## Exercise: maximum atomic spin moment and defect formation energy for a set of point defects in crystals that contain arsenic

We begin with a table of 6 point defects in crystals that contain arsenic, giving the maximum atomic spin moment and defect formation energy of each as calculated with PBE in the program Quantum ESPRESSO.

```
crystal    crystal structure                                      defect  max. spin moment of an atom (μB)  defect formation energy (eV)
Al4SbAs2P                 Pm  As vacancy (site 1 of 2), cell of 31 atoms                             0.053                          3.66
Al2AsP                 P-4m2                As vacancy, cell of 31 atoms                             0.043                          3.77
Al4SbAsP2                 Cm   P vacancy (site 2 of 2), cell of 31 atoms                             0.089                          3.93
InAs             zinc blende           As interstitial, cell of 33 atoms                             0.140                          2.51
AlInAs2                P-4m2           As interstitial, cell of 33 atoms                             0.122                          2.66
In2AsP                 P-4m2           As interstitial, cell of 33 atoms                             0.129                          2.61
```

Of all the crystals listed, the As interstitial in InAs has the largest maximum atomic spin moment (0.140 μB) and the As vacancy in Al2AsP the smallest (0.043 μB). The maximum atomic spin moment and the defect formation energy broadly move in opposite directions: the crystals with a larger maximum atomic spin moment are, for the most part, those with a lower defect formation energy. Compare the P vacancy in Al4SbAsP2 with the As vacancy in Al4SbAs2P. The maximum atomic spin moment of the P vacancy in Al4SbAsP2 is larger (0.089 μB against 0.053 μB), while its defect formation energy is higher (3.93 eV against 3.66 eV). The 3 crystals that contain indium have a mean maximum atomic spin moment of 0.130 μB, while the others average 0.062 μB. Each defect is neutral, and its energy is given for atoms exchanged with the pure elements.